# Results for crystals that contain selenium: formation energies

With VASP, the formation energies were computed at the PBE+D3(BJ) level for 11 crystals that contain selenium, which are collected in the following table. The column for the mean atomic mass is derived from the chemical formula of each crystal. It is not shown by calculations of this type that all of these crystals can be made. Some have so far only been described on paper.

```
crystal     structure  mean atomic mass (u)  formation energy (eV/atom)
ZrSeS          P2_1/m                    67                      −1.501
Hf2VSe2S4          Cm                    77                      −1.278
Hf3SnSe3S5         Cm                    88                      −1.234
ZrTiSe4         P-6m2                    76                      −1.072
Nb3Se2S4           P1                    63                      −1.064
TaReSe2S2        P3m1                    98                      −0.628
Nb2Pt3Se9S       P3m1                   101                      −0.538
NbMoTe2Se2      P-6m2                   100                      −0.494
ReW3Se8          Pmm2                   114                      −0.442
In6Te3Se2S         Cm                   105                      −0.372
Re2SeS3           R3m                    91                      −0.308
```

At the upper end of the range of formation energy lies Re2SeS3 with −0.308 eV/atom. At the lower end lies ZrSeS with −1.501 eV/atom. For most crystals in the table, a higher formation energy is accompanied by a higher mean atomic mass. Against this tendency, the mean atomic mass of Nb3Se2S4 (63 u) is lower than that of Hf2VSe2S4 (77 u), even though the formation energy of Nb3Se2S4 (−1.064 eV/atom) is higher than that of Hf2VSe2S4 (−1.278 eV/atom). The 3 crystals that contain rhenium have a mean formation energy of −0.459 eV/atom, the remaining ones a mean of −0.944 eV/atom.